## Computed maximum shift of a host atom, defect formation energy, outward shift of the neighbours and maximum gap near the Fermi level for a set of point defects in crystals that contain silicon

We begin with a table of 11 point defects in crystals that contain silicon. It shows the maximum shift of a host atom, defect formation energy, outward shift of the neighbours and maximum gap near the Fermi level of each crystal, calculated in CP2K 2026.2 with LDA.

```json
[
  {"crystal": "Mg4SiGe", "crystal structure": "P4/mmm", "defect": "Ge-on-Si antisite, cell of 24 atoms", "max. shift of a host atom (Å)": 0.00, "defect formation energy (eV)": -0.492, "mean outward shift of neighbours (Å)": 0.000, "max. gap near the Fermi level (eV)": 0.3},
  {"crystal": "Si3Sn", "crystal structure": "P-4m2", "defect": "Sn-on-Si antisite (next to 4 Si), cell of 32 atoms", "max. shift of a host atom (Å)": 0.17, "defect formation energy (eV)": -0.262, "mean outward shift of neighbours (Å)": 0.170, "max. gap near the Fermi level (eV)": 0.3},
  {"crystal": "Si3Ge", "crystal structure": "P3m1", "defect": "Si-on-Ge antisite, cell of 36 atoms", "max. shift of a host atom (Å)": 0.03, "defect formation energy (eV)": -0.096, "mean outward shift of neighbours (Å)": -0.029, "max. gap near the Fermi level (eV)": 0.3},
  {"crystal": "SiGe", "crystal structure": "Imm2", "defect": "Si-on-Ge antisite (next to 3 Ge and 1 Si), cell of 32 atoms", "max. shift of a host atom (Å)": 0.03, "defect formation energy (eV)": 0.048, "mean outward shift of neighbours (Å)": -0.030, "max. gap near the Fermi level (eV)": 0.4},
  {"crystal": "Si2C3", "crystal structure": "I-4m2", "defect": "C vacancy (site 4 of 4), cell of 49 atoms", "max. shift of a host atom (Å)": 0.22, "defect formation energy (eV)": 3.385, "mean outward shift of neighbours (Å)": -0.083, "max. gap near the Fermi level (eV)": 0.8},
  {"crystal": "Si4SnC5", "crystal structure": "P3m1", "defect": "Sn-on-Si antisite (site 4 of 4), cell of 30 atoms", "max. shift of a host atom (Å)": 0.18, "defect formation energy (eV)": 2.324, "mean outward shift of neighbours (Å)": 0.183, "max. gap near the Fermi level (eV)": 0.8},
  {"crystal": "SiSe2", "crystal structure": "Ibam", "defect": "Se vacancy, cell of 47 atoms", "max. shift of a host atom (Å)": 0.36, "defect formation energy (eV)": 1.542, "mean outward shift of neighbours (Å)": -0.049, "max. gap near the Fermi level (eV)": 1.3},
  {"crystal": "SiGe2SnO8", "crystal structure": "P2", "defect": "O vacancy (site 4 of 4), cell of 23 atoms", "max. shift of a host atom (Å)": 0.31, "defect formation energy (eV)": 4.451, "mean outward shift of neighbours (Å)": -0.084, "max. gap near the Fermi level (eV)": 2.0},
  {"crystal": "SnSiO4", "crystal structure": "I4_1/amd", "defect": "O vacancy, cell of 35 atoms", "max. shift of a host atom (Å)": 0.53, "defect formation energy (eV)": 4.944, "mean outward shift of neighbours (Å)": -0.205, "max. gap near the Fermi level (eV)": 2.2},
  {"crystal": "CaTiSiO5", "crystal structure": "C2/c", "defect": "Ti-on-Si antisite, cell of 32 atoms", "max. shift of a host atom (Å)": 0.18, "defect formation energy (eV)": -0.173, "mean outward shift of neighbours (Å)": 0.154, "max. gap near the Fermi level (eV)": 3.2},
  {"crystal": "SiO2", "crystal structure": "C2", "defect": "O vacancy (site 5 of 5), cell of 23 atoms", "max. shift of a host atom (Å)": 0.42, "defect formation energy (eV)": 5.457, "mean outward shift of neighbours (Å)": -0.164, "max. gap near the Fermi level (eV)": 6.0}
]
```

In most cases, a crystal whose defect formation energy is higher has an outward shift of the neighbours that is smaller. Not every crystal fits this picture. For the Sn-on-Si antisite in Si4SnC5 the defect formation energy is 2.324 eV, which is higher than the -0.492 eV of the Ge-on-Si antisite in Mg4SiGe, but for the Ge-on-Si antisite in Mg4SiGe the outward shift of the neighbours is 0.000 Å, and that of the Sn-on-Si antisite in Si4SnC5, 0.183 Å, is larger. Of the crystals in the table, the Sn-on-Si antisite in Si4SnC5 has the largest outward shift of the neighbours, 0.183 Å, and the O vacancy in SnSiO4 has the smallest, -0.205 Å.